For 7 crystals that contain bismuth, the band gap and net spin moment per atom were calculated with LDA+U. The calculations were run in GPAW 26.7.0, and the results are collected in the table. All structures had been relaxed beforehand, with PBEsol.

| crystal | structure | band gap (eV) | net moment per atom (μB) |
|---|---|---|---|
| CoRuBi2O6 | P4/mmm | 0.00 | 0.412 |
| FeRuBi2O6 | C2/m | 0.00 | 0.505 |
| FeRuBi2O6 | P4/mmm | 0.00 | 0.567 |
| BiFeO3 | R3m | 0.30 | 0.998 |
| Fe2BiPO6 | R3m | 0.83 | 1.000 |
| BiFeO3 | R3c | 0.60 | 1.000 |
| Fe2BiSbO6 | R3 | 0.72 | 1.000 |

Crystals with a larger band gap tend to have a larger net spin moment per atom as well. A mean band gap of 0.00 eV is found for the 3 crystals that contain ruthenium, compared with 0.61 eV for the rest.